### Density of states near the Fermi level and substitution energy for zirconium-doped crystals

The table below covers 9 zirconium-doped crystals. For each one it gives the density of states near the Fermi level and substitution energy as I computed them with r2SCAN in VASP 6.6.1.

```json
[
  {"crystal": "Pd", "crystal structure": "fcc", "defect": "Zr-doped, cell of 27 atoms", "DOS within 0.4 eV of the Fermi level (states/eV per atom)": 1.42, "substitution energy (eV)": -4.24},
  {"crystal": "Rh", "crystal structure": "fcc", "defect": "Zr-doped, cell of 27 atoms", "DOS within 0.4 eV of the Fermi level (states/eV per atom)": 1.27, "substitution energy (eV)": -2.45},
  {"crystal": "Ti", "crystal structure": "P6/mmm", "defect": "Zr-doped, cell of 36 atoms", "DOS within 0.4 eV of the Fermi level (states/eV per atom)": 1.04, "substitution energy (eV)": 0.28},
  {"crystal": "FeNi3", "crystal structure": "Cu3Au type", "defect": "Zr-doped, cell of 32 atoms", "DOS within 0.4 eV of the Fermi level (states/eV per atom)": 0.59, "substitution energy (eV)": -0.39},
  {"crystal": "TiAg", "crystal structure": "P4/nmm", "defect": "Zr-doped, cell of 32 atoms", "DOS within 0.4 eV of the Fermi level (states/eV per atom)": 0.52, "substitution energy (eV)": 0.14},
  {"crystal": "WN", "crystal structure": "WC type", "defect": "Zr-doped, cell of 36 atoms", "DOS within 0.4 eV of the Fermi level (states/eV per atom)": 0.48, "substitution energy (eV)": -3.85},
  {"crystal": "Hf8C5", "crystal structure": "R-3m", "defect": "Zr-doped, cell of 26 atoms", "DOS within 0.4 eV of the Fermi level (states/eV per atom)": 0.38, "substitution energy (eV)": 0.08},
  {"crystal": "ThOs2B2", "crystal structure": "Fddd", "defect": "Zr-doped, cell of 30 atoms", "DOS within 0.4 eV of the Fermi level (states/eV per atom)": 0.33, "substitution energy (eV)": 1.24},
  {"crystal": "LaZnSbS", "crystal structure": "P4/nmm", "defect": "Zr-doped, cell of 32 atoms", "DOS within 0.4 eV of the Fermi level (states/eV per atom)": 0.08, "substitution energy (eV)": 2.07}
]
```

Crystals with a higher substitution energy mostly have a lower density of states near the Fermi level, though not in every case. I'd point to Zr-doped Ti and Zr-doped WN as one exception. The substitution energy is 0.28 eV for Zr-doped Ti and -3.85 eV for Zr-doped WN, while the density of states near the Fermi level is 1.04 states/eV per atom for Zr-doped Ti and 0.48 states/eV per atom for Zr-doped WN, so the density of states near the Fermi level of Zr-doped Ti is higher despite its higher substitution energy. Of all the entries, Zr-doped LaZnSbS comes out with the highest substitution energy (2.07 eV), while the lowest substitution energy belongs to Zr-doped Pd (-4.24 eV). I treated the defects as neutral and took the pure elements as the reference for exchanged atoms.